Crystals that contain tin compared by band gaps

I calculated the band gaps for 13 crystals that contain tin with HSE06, using the unnamed plane-wave code, and put the results in the table below. The structures themselves come from an earlier relaxation with PBEsol, not with the method used here. Mean atomic mass is just worked out from the formula, so it isn't a computed result like the other columns.

```
crystal       structure  band gap (eV)  mean atomic mass (u)
AlFe2Sn         Heusler          0.000                  64.3
Au2Sn            I4/mcm          0.000                 170.9
HgSnPb2S4          P2/m          0.000                 107.7
SnSe4C             C2/m          0.000                  74.4
Si6GeSn3            R3m          0.305                  59.7
Cu2HgSnS4           I-4          0.620                  71.8
Zn4Cd3SnO8           Cm          1.387                  52.8
SnC         zinc blende          1.630                  65.4
WSnO5                Pm          1.812                  54.6
Zr3SnO8           Pm-3m          1.971                  43.4
SiSn5C6            P31m          2.412                  57.8
Ti2SnPb3O9       P4/mmm          2.904                  65.3
BaSnP2O8           C2/m          5.838                  37.2
```

The band gap and the mean atomic mass tend to move in opposite directions here. Where the band gap is larger, the mean atomic mass is usually lower. A case that breaks the pattern is Ti2SnPb3O9. Its band gap is larger than that of Zn4Cd3SnO8 (2.904 eV vs. 1.387 eV), and still its mean atomic mass is higher, 65.3 u against 52.8 u for Zn4Cd3SnO8. The same thing happens with Cu2HgSnS4 and AlFe2Sn. The band gap of Cu2HgSnS4 is larger than that of AlFe2Sn (0.620 eV vs. 0.000 eV), yet its mean atomic mass is higher (71.8 u vs. 64.3 u).